**Bismuth-doped crystals: distance to the site's neighbours, change in volume per atom and substitution energy**

Here is what I got for 13 bismuth-doped crystals. The table lists their distance to the site's neighbours, change in volume per atom and substitution energy, all calculated with LDA in CP2K.

```
crystal,crystal structure,defect,mean distance to neighbours (Å),change in volume (%),substitution energy (eV)
Ge4Sb2Te7,R-3m,"Bi-doped, cell of 52 atoms",2.918,-0.584,0.8
MgPb2,P-6m2,"Bi-doped, cell of 24 atoms",3.318,0.480,0.1
SiSn,P3m1,"Bi-doped, cell of 24 atoms",2.821,0.921,0.6
TiSn3Se8,P-3m1,"Bi-doped, cell of 36 atoms",2.818,0.674,0.9
Se,P3_121,"Bi-doped, cell of 27 atoms",2.734,1.083,0.0
SiGe2,I-4m2,"Bi-doped, cell of 30 atoms",2.668,2.429,1.4
SnO2,I4_1/amd,"Bi-doped, cell of 30 atoms",2.176,3.120,3.2
Si7Ge,P3m1,"Bi-doped, cell of 32 atoms",2.593,1.895,1.6
TiMo3Te5Se3,P3m1,"Bi-doped, cell of 36 atoms",2.854,1.316,1.8
MgGeP2,I-42d,"Bi-doped, cell of 32 atoms",2.652,2.896,1.9
SiGe,zinc blende,"Bi-doped, cell of 32 atoms",2.664,2.237,1.4
Pb4Se3S,R-3m,"Bi-doped, cell of 32 atoms",3.050,0.742,1.8
Si2Ge2SnC,P3m1,"Bi-doped, cell of 24 atoms",2.629,2.889,1.8
```

Crystals with a larger distance to the site's neighbours mostly have a smaller change in volume per atom, though not in every case. I'd point to Bi-doped SiGe2 and Bi-doped Si7Ge as one exception. The distance to the site's neighbours is 2.668 Å for Bi-doped SiGe2 and 2.593 Å for Bi-doped Si7Ge, while the change in volume per atom is 2.429 % for Bi-doped SiGe2 and 1.895 % for Bi-doped Si7Ge, so the change in volume per atom of Bi-doped SiGe2 is larger despite its larger distance to the site's neighbours. I also see this with Bi-doped TiMo3Te5Se3 compared to Bi-doped TiSn3Se8. The distance to the site's neighbours of Bi-doped TiMo3Te5Se3 is larger, 2.854 Å against 2.818 Å, while its change in volume per atom is larger, 1.316 % against 0.674 %. Of all the entries, Bi-doped SnO2 comes out with the largest change in volume per atom (3.120 %), while the smallest change in volume per atom belongs to Bi-doped Ge4Sb2Te7 (-0.584 %). All defects here are neutral, with energies given for atoms exchanged with the pure elements.